I calculated the transverse speed of sound and minimum optical phonon frequency of 11 crystals that contain silicon with rigid-ion Morse, using LAMMPS 22 Jul 2025, and put the results in the table below.

```
crystal                    transverse speed of sound (km/s)  min. optical phonon at Γ (cm⁻¹)
TiSiO4 (P-42_1m)                                        5.8                           159.15
BaSiO3 (cubic perovskite)                               3.5                          -219.38
Si2GeO6 (C2)                                            3.3                           138.12
SnSiO4 (Pnc2)                                           4.4                           170.75
SiO2 (P4_2/mnm)                                         6.0                           265.13
SiO2 (rutile)                                           6.0                           265.14
TiSiO4 (Pmma)                                           4.1                           -56.82
ZrSi2GeO8 (P-1)                                         5.3                          -156.86
Mn2SiO4 (spinel)                                        4.2                           138.17
SrNiSi2O6 (C2/c)                                        3.8                            84.88
SiGe2SnO8 (C2/m)                                        4.9                           144.04
```

I see a tendency for a higher minimum optical phonon frequency to come with a higher transverse speed of sound, with a few entries that don't follow it. It doesn't hold for every pair. For Si2GeO6 I get a minimum optical phonon frequency of 138.12 cm⁻¹ and a transverse speed of sound of 3.3 km/s, for ZrSi2GeO8 a minimum optical phonon frequency of -156.86 cm⁻¹ and a transverse speed of sound of 5.3 km/s, so Si2GeO6 has the higher minimum optical phonon frequency but its transverse speed of sound is lower. Some frequencies in the table are negative. This is the usual way of writing imaginary frequencies, and their presence means the structure is not stable as given.